The table lists the Fermi velocities of 17 crystals of the NiAs type, calculated with r2SCAN+rVV10 in VASP. Crystal structures come from a prior relaxation with PBEsol. The mean atomic mass is not a calculated result but follows from the formula.

| crystal | mean atomic mass (u) | mean Fermi velocity (×10⁵ m/s) |
|---|---|---|
| WN | 98.9 | 8.44 |
| MoAs | 85.4 | 5.69 |
| NiSb | 90.2 | 7.23 |
| CoTe | 93.3 | 3.81 |
| CoSb | 90.3 | 5.43 |
| ZrN | 52.6 | 6.29 |
| SiGe | 50.4 | 11.89 |
| CrSb | 86.9 | 5.46 |
| CoGe | 65.8 | 5.20 |
| MoP | 63.5 | 6.29 |
| PdTe | 117.0 | 5.91 |
| NiAs | 66.8 | 6.38 |
| NiBi | 133.8 | 6.41 |
| RhTe | 115.3 | 5.20 |
| TaN | 97.5 | 5.12 |
| ScTe | 86.3 | 3.52 |
| NiTe | 93.1 | 4.97 |

There is no evident relation between Fermi velocity and mean atomic mass in these data.